MS2 calculations in GPAW 26.7.0 give the electron affinity and effective electron mass of the 9 single layers listed here. The crystal structures come from an earlier relaxation with r2SCAN.

```
crystal	electron affinity (eV)	electron mass (mₑ)
ZnH2O2	1.353	0.54
CaH2O2	0.945	0.76
CdI2	3.761	0.49
NiH2O2	1.171	0.69
MgI2	2.504	0.40
Ga8Te2Se5S	3.698	0.21
ZnI2	4.013	0.39
CdH2O2	1.980	0.44
Ga8Se5S3	3.663	0.36
```

As a rule, where the electron affinity is larger, the effective electron mass is smaller. Compare CdI2 with MgI2: electron affinity 3.761 eV against 2.504 eV, effective electron mass 0.49 mₑ against 0.40 mₑ. The electron affinity of CdI2 is larger, and still its effective electron mass is larger. For CdI2, electron affinity 3.761 eV and effective electron mass 0.49 mₑ, for Ga8Te2Se5S, 3.698 eV and 0.21 mₑ: close in electron affinity, clearly apart in effective electron mass.